Below are the electron affinity, band gap and ionisation energy for 12 films with (110) faces. I obtained every value from HSE06@PBE calculations run in GPAW 26.7.0. Before these calculations, the structures had been relaxed with PBEsol.

```
crystal        crystal structure                    film  electron affinity (eV)  band gap (eV)  ionisation energy (eV)
SnO2(110)                 rutile                  13.5 Å                    6.56          2.304                   8.865
Hg5Te3S2(110)                  –  12 Å, S at the surface                    5.08          0.482                   5.561
Zn2GeO4(110)               I-42d                   7.6 Å                    4.94          3.967                   8.909
SnS2(110)                  I-42d                  10.2 Å                    4.65          2.595                   7.242
ZnF2(110)                 rutile                  10.0 Å                    4.58          5.511                  10.088
BAs(110)             zinc blende                   6.7 Å                    4.42          1.193                   5.614
AlSb(110)            zinc blende                  13.1 Å                    3.97          1.163                   5.134
ZnSe2(110)                  Pa-3                   6.6 Å                    3.93          1.634                   5.567
TaBiO4(110)             I4_1/amd                  10.5 Å                    3.86          4.471                   8.327
GeSnSeS(110)              Pmc2_1                  14.6 Å                    3.74          1.300                   5.043
ZnS(110)             zinc blende                  15.1 Å                    3.32          3.547                   6.863
CsBrF(110)                I4/mmm                   9.1 Å                    2.70          3.936                   6.639
```

ZnF2(110) comes out with the largest band gap in the table, 5.511 eV, while the smallest band gap, 0.482 eV, belongs to Hg5Te3S2(110). I see a general tendency for a higher ionisation energy to go with a larger band gap. The trend does not hold for SnO2(110) and CsBrF(110). Although the ionisation energy of SnO2(110) is higher (8.865 eV compared with 6.639 eV), its band gap of 2.304 eV is smaller than the 3.936 eV of CsBrF(110). The 4 crystals that contain zinc have a mean band gap of 3.665 eV, while the others average 2.180 eV.